Calculated values of maximum zone-centre phonon frequency without LO shift and maximum atomic spin moment follow for 6 crystals of space group Fm-3m. Method: PBEsol. Program: Quantum ESPRESSO.

| crystal | max. phonon at Γ, no LO shift (cm⁻¹) | max. spin moment of an atom (μB) |
|---|---|---|
| Cs2VPbI6 | 179 | 2.6 |
| Cs2VPbBr6 | 204 | 2.4 |
| Cs2VPbCl6 | 283 | 2.3 |
| Ba2TiMnO6 | 704 | 2.4 |
| Sr2ScRuO6 | 821 | 1.2 |
| Ca2ScRuO6 | 863 | 1.1 |

The maximum atomic spin moment ranges from 1.1 μB for Ca2ScRuO6 to 2.6 μB for Cs2VPbI6. Crystals with a larger maximum atomic spin moment mostly have a lower maximum zone-centre phonon frequency without LO shift.

Ba2TiMnO6 and Cs2VPbCl6 go against this. Ba2TiMnO6 has the larger maximum atomic spin moment (2.4 μB against 2.3 μB), yet its maximum zone-centre phonon frequency without LO shift is higher: 704 cm⁻¹ against 283 cm⁻¹. The maximum atomic spin moment increases step by step down the group: Cs2VPbCl6 2.3 μB, Cs2VPbBr6 2.4 μB, Cs2VPbI6 2.6 μB. For crystals that contain lead (3 of them), the average maximum atomic spin moment is 2.4 μB. For the others it is 1.6 μB.